Band gap, density and mean nearest-neighbour distance across a set of crystals of space group C2/c

These 13 crystals of space group C2/c are listed with their band gap, density and mean nearest-neighbour distance, which we calculated with rev-vdW-DF2 in VASP. Unlike the other columns, the mean atomic mass is fixed by the formula rather than calculated.

\begin{tabular}{lrrrr}
\hline
crystal & band gap (eV) & mean atomic mass (u) & density (g/cm³) & mean nearest-neighbour distance (Å) \\
\hline
FeC5O5 & 3.5 & 18 & 1.953 & 1.216 \\
VO4 & 1.3 & 23 & 3.264 & 1.558 \\
VS4 & 0.8 & 36 & 2.909 & 2.109 \\
PdSe2O5 & 0.8 & 43 & 4.940 & 1.773 \\
RuS4 & 0.0 & 46 & 3.549 & 2.097 \\
OsO4 & 3.1 & 51 & 5.346 & 1.725 \\
PdCl2 & 0.7 & 59 & 4.243 & 2.320 \\
VSe4 & 0.0 & 73 & 5.364 & 2.419 \\
CrHg2O4 & 0.9 & 74 & 7.384 & 1.813 \\
PdBr2 & 0.5 & 89 & 5.450 & 2.459 \\
TiIrBr6 & 0.0 & 90 & 5.590 & 2.508 \\
Hg2WO4 & 1.6 & 93 & 9.317 & 1.947 \\
VTe4 & 0.0 & 112 & 6.578 & 2.737 \\
\hline
\end{tabular}

A larger mean nearest-neighbour distance usually comes with a smaller band gap here, with some exceptions. PdBr2 breaks this: its mean nearest-neighbour distance is larger than that of RuS4, 2.459 Å against 2.097 Å, yet its band gap is larger, 0.5 eV against 0.0 eV. Compare Hg2WO4 with PdSe2O5 as well. The mean nearest-neighbour distance is larger for Hg2WO4, 1.947 Å against 1.773 Å, yet the band gap of Hg2WO4 is larger: 1.6 eV against 0.8 eV for PdSe2O5. The mean nearest-neighbour distance spans from FeC5O5, at 1.216 Å, to VTe4, at 2.737 Å.